You'll find 10 crystals that contain zinc listed below together with their mean nearest-neighbour distance, formation energy and effective electron mass, each calculated with PBEsol using GPAW 26.7.0.

| crystal | structure | mean nearest-neighbour distance (Å) | formation energy (eV/atom) | electron mass (mₑ) |
|---|---|---|---|---|
| ZnCd4Te5 | Cm | 2.73 | −0.3804 | 0.1 |
| K4ZnAs2 | R-3m | 2.89 | −0.4189 | 0.2 |
| Zn3CdTe2Se2 | Cmm2 | 2.53 | −0.4900 | 0.1 |
| ZnCdHgS3 | P3m1 | 2.42 | −0.5332 | 0.1 |
| MgZnTe2 | P6_3mc | 2.67 | −0.5855 | 0.1 |
| MgZnSe2 | R3m | 2.47 | −0.9218 | 0.1 |
| MgZnSe2 | Cm | 2.47 | −0.9252 | 0.1 |
| Mg3ZnS4 | Cmmm | 2.56 | −1.2542 | 0.3 |
| ZnSnO3 | R-3 | 2.03 | −1.5976 | 0.2 |
| MgZnCdO3 | Cm | 2.00 | −1.6923 | 0.2 |

If you compare two crystals, the one with the higher formation energy usually has the larger mean nearest-neighbour distance as well. The trend breaks down for ZnCdHgS3 and Mg3ZnS4. Although ZnCdHgS3 has the higher formation energy of the two (−0.5332 eV/atom and −1.2542 eV/atom), its mean nearest-neighbour distance is smaller than that of Mg3ZnS4 (2.42 Å and 2.56 Å). The mean nearest-neighbour distance ranges from 2.00 Å for MgZnCdO3 up to 2.89 Å for K4ZnAs2.